The table lists the ionisation energy, electron affinity and band gap of 10 films that contain oxygen, calculated with PBE+D3(BJ) in VASP 6.6.1. Structural relaxation was done separately, with PBE.

```
crystal        crystal structure    film  ionisation energy (eV)  electron affinity (eV)  band gap (eV)
Bi2TeO2(101)              I4/mmm  11.5 Å                   3.960                   3.387          0.573
LiInO2(001)             I4_1/amd   4.8 Å                   5.280                   4.646          0.634
Cs2O(11-20)                 R-3m   4.3 Å                   2.102                   1.352          0.750
CaO(110)               rock salt   5.1 Å                   3.259                   1.901          1.357
SnO2(100)                 rutile   4.8 Å                   8.026                   6.258          1.769
LaSO(110)                   Cmce  10.9 Å                   3.701                   1.889          1.812
GeO2(0001)                P3_221   5.8 Å                   8.181                   6.156          2.025
RbLuSO(11-20)                R3m   7.4 Å                   4.254                   1.820          2.434
GeSnO4(001)                 P2/c   5.1 Å                   8.507                   5.862          2.645
SiO2(0001)                P3_221   7.4 Å                   8.448                   5.025          3.423
```

- Ionisation energy and electron affinity mostly rise together: a higher ionisation energy usually means a larger electron affinity.
- This does not hold for RbLuSO(11-20) and CaO(110). The ionisation energy of RbLuSO(11-20), 4.254 eV, exceeds the 3.259 eV of CaO(110), but the electron affinity of RbLuSO(11-20) is smaller: 1.820 eV against 1.901 eV.
- Ionisation energy: maximum 8.507 eV (GeSnO4(001)), minimum 2.102 eV (Cs2O(11-20)).